Using VASP with PBEsol, we computed the product of resistivity and mean free path and basal-plane Drude plasma energy of 10 crystals that contain hafnium. The table gives the values.

```
crystal	structure	resistivity × mean free path (×10⁻¹⁶ Ω m²)	basal-plane Drude plasma energy (eV)
HfTaNb2C2	P3m1	15.81	3.151
HfWMo2N2	P4mm	13.40	4.993
HfVN2	R3m	14.50	3.579
HfNb2C3	P-3m1	11.75	5.576
Hf2CO	P-3m1	19.18	2.984
HfTa2C3	I4/mmm	9.13	6.659
HfV2C3	P-3m1	14.51	3.933
ScHfSb	P4/nmm	14.55	4.048
Hf2CN	P4/mmm	11.09	6.367
HfTiSi	P4/nmm	11.82	4.162
```

Crystals with a larger product of resistivity and mean free path mostly had a lower basal-plane Drude plasma energy, though not in every case. ScHfSb and HfVN2 went against the tendency. The product of resistivity and mean free path was larger for ScHfSb (14.55 ×10⁻¹⁶ Ω m²) than for HfVN2 (14.50 ×10⁻¹⁶ Ω m²), while the basal-plane Drude plasma energy of ScHfSb (4.048 eV) was higher than that of HfVN2 (3.579 eV). At the top of the range for basal-plane Drude plasma energy was HfTa2C3 with 6.659 eV. At the bottom was Hf2CO with 2.984 eV.